**Computed maximum zone-centre phonon frequency without LO shift, volume per atom and minimum optical phonon frequency of crystals that contain silicon**

This page collects the maximum zone-centre phonon frequency without LO shift, volume per atom and minimum optical phonon frequency of 10 crystals that contain silicon, as calculated with PET-MAD-S 1.6 in UPET.

```
crystal     structure  max. phonon at Γ, no LO shift (cm⁻¹)  volume per atom (Å³)  min. optical phonon at Γ (cm⁻¹)
Hf6AlSiC4       P-6m2                                   611                 14.81                             44.7
Zr3TaSi3Ge         Pm                                   414                 17.19                            110.1
NiSi             Pmmn                                   425                 11.35                            181.5
ZrBeSi       P6_3/mmc                                   692                 14.52                            181.7
Ta3SiGe4        P-43m                                   302                 24.04                             22.6
SiGe3            C2/m                                   462                 22.14                             67.5
Si5C            I-4m2                                   622                 16.39                            149.8
Zr2SiPb        Pmn2_1                                   344                 21.29                             54.7
SiGe2C          P-4m2                                   586                 16.34                            144.6
CdCuSi       P6_3/mmc                                   318                 17.01                             22.7
```

The maximum zone-centre phonon frequency without LO shift and the minimum optical phonon frequency go roughly together in this table, in that a higher maximum zone-centre phonon frequency without LO shift usually comes with a higher minimum optical phonon frequency. This does not hold for Hf6AlSiC4 and Zr3TaSi3Ge. The maximum zone-centre phonon frequency without LO shift of Hf6AlSiC4 is higher (611 cm⁻¹ against 414 cm⁻¹), but its minimum optical phonon frequency of 44.7 cm⁻¹ is lower than the 110.1 cm⁻¹ of Zr3TaSi3Ge. The maximum zone-centre phonon frequency without LO shift ranges from 302 cm⁻¹ for Ta3SiGe4 up to 692 cm⁻¹ for ZrBeSi.